The table below lists the ionisation energy and mean nearest-neighbour distance of 16 sheets that contain tungsten. All values were calculated with LDA in GPAW 26.7.0.

| crystal | form | ionisation energy (eV) | mean nearest-neighbour distance (Å) |
|---|---|---|---|
| W3MoSe2S6 | single layer | 5.8 | 2.40 |
| WTe2 | single layer | 5.0 | 2.69 |
| WMo3Te8 | single layer | 5.1 | 2.68 |
| WMoTe4 | single layer | 5.1 | 2.68 |
| WSeS | 4 layers | 4.7 | 2.43 |
| W2SeS3 | single layer | 5.8 | 2.40 |
| WS2 | turned 180°, S over S | 5.8 | 2.38 |
| WTeSe | 4 layers | 4.3 | 2.57 |
| WO2 | single layer | 6.5 | 2.01 |
| WMo3Se2S6 | single layer | 5.9 | 2.39 |
| WMoSe3S | single layer | 5.6 | 2.44 |
| W3MoTe8 | single layer | 5.0 | 2.68 |
| WMoSeS3 | single layer | 5.9 | 2.40 |
| Cu2WS4 | single layer | 5.9 | 2.23 |
| WSe2 | 3 layers | 5.1 | 2.51 |
| NbReW2S8 | single layer | 6.1 | 2.38 |

The ionisation energy and the mean nearest-neighbour distance mostly move in opposite directions. A crystal with a higher ionisation energy usually has a smaller mean nearest-neighbour distance. One exception: WMo3Te8 has a higher ionisation energy than WSeS (5.1 eV against 4.7 eV), while the mean nearest-neighbour distance of WMo3Te8 is larger (2.68 Å against 2.43 Å).